**Band gap, mean nearest-neighbour distance and layer spacing of sheets that contain oxygen**

Band gap, mean nearest-neighbour distance and layer spacing were calculated for 13 sheets that contain oxygen with r2SCAN+rVV10 in VASP and are collected below.

| crystal | form | band gap (eV) | mean nearest-neighbour distance (Å) | layer spacing (Å) |
|---|---|---|---|---|
| B2O3 | 3 layers | 5.60 | 1.3668 | 2.97 |
| GeO | 5 layers | 1.17 | 2.0546 | 4.31 |
| SnPb3O4 | 2 layers | 1.71 | 2.2418 | 5.07 |
| SnPbO2 | 2 layers | 1.57 | 2.2309 | 5.07 |
| Hg2MoO4 | 2 layers | 2.31 | 1.9059 | 5.87 |
| PbO | 4 layers | 1.83 | 2.2489 | 6.12 |
| Tl2O | 2 layers | 1.06 | 2.5284 | 6.45 |
| NbSn2BiO6 | 2 layers | 2.03 | 2.0641 | 6.67 |
| HfSnO3 | 2 layers | 2.72 | 2.0871 | 6.83 |
| CrClO | 2 layers | 1.50 | 2.0911 | 7.72 |
| Bi2BrClO2 | 2 layers | 2.75 | 2.5852 | 7.87 |
| TiBrO | 2 layers | 0.00 | 2.2118 | 7.98 |
| CdMoTeO6 | 2 layers | 3.45 | 1.8612 | 9.03 |

Layer spacing versus mean nearest-neighbour distance: no discernible pattern. The largest layer spacing belongs to CdMoTeO6 (9.03 Å) and the smallest to B2O3 (2.97 Å). Similar mean nearest-neighbour distance, different layer spacing: GeO (2.0546 Å, 4.31 Å) and HfSnO3 (2.0871 Å, 6.83 Å).